# Calculated formation energy and mean nearest-neighbour distance for crystals of space group P4/mmm

The table lists the formation energy and mean nearest-neighbour distance of 9 crystals of space group P4/mmm, calculated with PET-OMat-S in UPET. The mean atomic mass needs no calculation, since it follows from each formula.

```
crystal,formation energy (eV/atom),mean nearest-neighbour distance (Å),mean atomic mass (u)
AuSn,-0.078,3.0793,157.8
Ta2CoRu,-0.209,2.6905,130.5
CuW,0.367,2.6648,123.7
MnFe2NiPt2,-0.177,2.6061,102.6
Cu3Os,0.262,2.5726,95.2
Cr5Mo3,0.072,2.5604,68.5
Hf2Fe4SnC,0.371,2.5400,88.9
Co3Ir,0.059,2.5034,92.3
FeCo3,0.023,2.4740,58.2
```

AuSn and FeCo3 mark the two ends of the range in mean nearest-neighbour distance, with 3.0793 Å and 2.4740 Å. A higher mean atomic mass tends to come with a larger mean nearest-neighbour distance. The trend does not always hold. Co3Ir has a higher mean atomic mass than Cr5Mo3 (92.3 u against 68.5 u), yet its mean nearest-neighbour distance is smaller: 2.5034 Å compared with 2.5604 Å.